### Calculated values: minimum direct gap, mean nearest-neighbour distance and ionisation energy of films with (001) faces

Listed here are the minimum direct gap, mean nearest-neighbour distance and ionisation energy of 16 films with (001) faces. Each value was computed with PBEsol in CP2K 2026.2.

```
crystal        crystal structure                     film  minimum direct gap (eV)  mean nearest-neighbour distance (Å)  ionisation energy (eV)
ZrGeO4(001)               I4_1/a                   10.5 Å                      3.7                               1.8510                   7.571
TaAlO4(001)                 P2/c                    7.3 Å                      3.1                               1.8693                   6.656
ZrTiO4(001)                 P2_1                    5.1 Å                      2.8                               1.8779                   4.643
LiScO2(001)             P4_12_12                    9.9 Å                      3.6                               1.9289                   5.117
TiO2(001)               I4_1/amd                   19.1 Å                      1.7                               1.9328                   6.268
LaNbO4(001)               I4_1/a                    5.9 Å                      4.1                               1.9467                   6.801
HfO2(001)                 rutile                    8.0 Å                      3.4                               1.9784                   5.182
SnO2(001)                   Pa-3                   10.3 Å                      0.4                               2.0723                   7.425
BaSnPbO4(001)                  –  13 Å, Pb at the surface                      2.5                               2.2592                   4.797
Cu4Au2S3(001)                  –   8 Å, Au at the surface                      0.8                               2.2640                   4.823
Cu4Ag2S3(001)                  –   8 Å, Ag at the surface                      0.6                               2.3049                   3.945
RuTe2(001)                  Pa-3                    9.6 Å                      0.4                               2.5955                   4.912
Sr3Cd2S5(001)                  –  15 Å, Cd at the surface                      0.9                               2.7971                   6.056
PbS(001)               rock salt                   18.0 Å                      0.9                               2.8327                   4.441
SrS(001)                       –  15 Å, Sr at the surface                      2.3                               2.9684                   4.606
PbTe(001)              rock salt                   16.4 Å                      0.6                               3.1524                   4.287
```

Of these crystals, ZrGeO4(001) has the highest ionisation energy, at 7.571 eV. Cu4Ag2S3(001) has the lowest ionisation energy, at 3.945 eV. Most pairs of crystals follow one pattern. The one with the larger mean nearest-neighbour distance has the lower ionisation energy. Sr3Cd2S5(001) and ZrTiO4(001) go against this. The mean nearest-neighbour distance of Sr3Cd2S5(001) is larger, 2.7971 Å against 1.8779 Å. Yet its ionisation energy is higher, 6.056 eV against 4.643 eV. The mean ionisation energy is 6.051 eV for the 9 crystals that contain oxygen and 4.724 eV for the rest.